## Table of work function and density of states near the Fermi level for films with (110) faces

This table covers 12 films with (110) faces. Listed are work function and density of states near the Fermi level, calculated at the PBE level with Quantum ESPRESSO.

| crystal | crystal structure | film | work function (eV) | DOS within 0.2 eV of the Fermi level (states/eV per atom) |
|---|---|---|---|---|
| MnGa(110) | P4/mmm | 3.8 Å | 4.327 | 0.953 |
| ScRu(110) | CsCl type | 4.5 Å | 4.022 | 1.647 |
| HfC(110) | rock salt | 4.9 Å | 3.690 | 0.491 |
| Ta(110) | bcc | 7.0 Å | 4.774 | 1.367 |
| AlAgRhRu(110) | F-43m | 4.4 Å | 4.688 | 1.807 |
| Zr2HfN3(110) | I4/mmm | 4.6 Å | 2.658 | 0.473 |
| TiN(110) | – | 8 Å, Ti at the surface | 3.043 | 0.511 |
| NiSi(110) | P2_13 | 9.6 Å | 4.725 | 0.433 |
| AlNiAg(110) | I4mm | 6.4 Å | 4.560 | 0.405 |
| ZnAu(110) | CsCl type | 11.2 Å | 4.843 | 0.263 |
| Co3Ni2Si5(110) | – | 10 Å, Ni at the surface | 4.749 | 0.668 |
| MnFeNi2(110) | P4mm | 3.5 Å | 4.517 | 1.181 |

Density of states near the Fermi level is highest for AlAgRhRu(110) (1.807 states/eV per atom) and lowest for ZnAu(110) (0.263 states/eV per atom). No clear link between work function and density of states near the Fermi level appears in these data. With almost equal work function (4.560 eV, 4.517 eV), AlNiAg(110) and MnFeNi2(110) still differ in density of states near the Fermi level, at 0.405 states/eV per atom and 1.181 states/eV per atom.